Each of the 14 crystals of space group P-6m2 that contain nitrogen in this table comes with its density, mean nearest-neighbour distance and elastic constant C12, as calculated with PET-MAD-S 1.6 in UPET.

```
crystal       density (g/cm³)  mean nearest-neighbour distance (Å)  C12 (GPa)
Na2NCl                  2.090                               2.3407       37.1
HfMo5N6                10.034                               2.1662      198.3
TaMo2CN2               10.912                               2.2002      179.7
Zr2Mo3N5                8.182                               2.2035      170.9
Zr2WMoN4                8.433                               2.1038      288.8
Zr2TaNbN4               9.448                               2.2296      134.2
Hf2NbMoN4              11.531                               2.2055      162.6
Ti4AlSiN2               4.460                               2.2463       58.2
ScV2IN2                 5.941                               2.1461       85.9
HfNbN2                 11.243                               2.2274      138.8
HfTi5N6                 7.067                               2.1376      124.1
Li2TaNbN2Cl2            6.099                               2.2683      110.7
La2TiS2N2               5.194                               2.4239      105.1
TiTaN2                 10.626                               2.1613      166.3
```

The elastic constant C12 generally follows the density. Crystals with a higher density mostly show a higher elastic constant C12, even if not all of them do. Hf2NbMoN4 and Zr2WMoN4 go against this trend. Hf2NbMoN4 has the higher density (11.531 g/cm³ against 8.433 g/cm³), yet its elastic constant C12 is lower, at 162.6 GPa against 288.8 GPa. The 5 crystals that contain molybdenum have a mean elastic constant C12 of 200.1 GPa, compared with 106.7 GPa for the rest.